## Band gap and mean nearest-neighbour distance of crystals of space group P2_1/m that contain nitrogen

Given below are band gap and mean nearest-neighbour distance of 11 crystals of space group P2_1/m that contain nitrogen, as calculated with PBEsol using VASP. Mean atomic masses are taken from the formulas, not from the calculations.

```
crystal    band gap (eV)  mean atomic mass (u)  mean nearest-neighbour distance (Å)
Sc3AlN4            0.164                 27.23                                 2.16
Sc3BN4             0.434                 25.21                                 1.87
Hf2GeN4            1.532                 69.38                                 1.94
Sc3GaN4            0.456                 32.58                                 2.18
ZrHfCN             0.000                 73.93                                 2.28
Si2CN4             1.996                 17.74                                 1.58
ZrSi2N4            1.875                 29.06                                 1.78
Sc2InN3            1.180                 41.13                                 2.23
Zr2TaNbN4          0.000                 64.04                                 2.21
Zr3CN2             0.000                 52.28                                 2.28
Sc3InN4            0.777                 38.21                                 2.23
```

A larger mean nearest-neighbour distance mostly goes with a higher mean atomic mass here. Compare Sc3InN4 (mean nearest-neighbour distance 2.23 Å, mean atomic mass 38.21 u) with Hf2GeN4 (mean nearest-neighbour distance 1.94 Å, mean atomic mass 69.38 u). Sc3InN4 has the larger mean nearest-neighbour distance, yet the lower mean atomic mass. Going down a group in the series Sc3BN4 1.87 Å, Sc3AlN4 2.16 Å, Sc3GaN4 2.18 Å, Sc3InN4 2.23 Å, the mean nearest-neighbour distance goes up at every step. Sc2InN3 and Zr2TaNbN4 have nearly the same mean nearest-neighbour distance (2.23 Å and 2.21 Å), but their mean atomic mass differs clearly: 41.13 u against 64.04 u.